### Crystals of four elements: formation energy and maximum atomic spin moment

The formation energy and maximum atomic spin moment of 19 crystals of four elements are shown below. They were computed with GPAW at the r2SCAN level.

```
crystal      structure  formation energy (eV/atom)  max. spin moment of an atom (μB)
In2CuGeO6        P-6m2                     -1.4283                             0.748
AlGaFe2Co4      P4/mmm                     -0.3411                             2.926
Hf6VSiC4         P-6m2                     -0.8026                             1.733
Mn2Cd4Se3S3       P3m1                     -0.8409                             4.362
MgV2ZnF10           C2                     -3.1858                             1.833
La2AlFeO6       P4/mmm                     -3.1169                             4.092
ScNb2VO8          C222                     -3.0358                             1.677
SrTi2B2O7          R32                     -2.8306                             0.825
CoNi2RhRu           Cm                      0.0945                             2.100
LaCrTeO6         P-31m                     -2.1017                             2.276
BaSrCo2O6       P4/mmm                     -1.8673                             2.310
Hf2TiMoO8         Pmm2                     -3.1112                             1.685
K3NaFeCl6         R-3m                     -1.8658                             3.501
Li6VBr2Cl6       Fm-3m                     -1.9233                             2.545
Cs4Ni3HgF12       R-3m                     -2.4967                             1.753
MgMn6Ge3Sn3      P-6m2                     -0.0356                             2.756
HfTi2MoO8         Pmmm                     -3.0301                             1.649
MgZnCo2F10          C2                     -2.5511                             3.230
MgZnFe2F10          C2                     -2.7837                             4.257
```

Among these crystals, the maximum atomic spin moment is largest for Mn2Cd4Se3S3 and smallest for In2CuGeO6. The values are 4.362 μB and 0.748 μB. No clear link between the formation energy and the maximum atomic spin moment appears in these data. SrTi2B2O7 and MgZnFe2F10 show how the maximum atomic spin moment can differ at a similar formation energy. The formation energy is -2.8306 eV/atom and -2.7837 eV/atom. The maximum atomic spin moment is 0.825 μB and 4.257 μB.

Some of these crystals exist only on paper. Calculations of this kind do not show which of them can be made.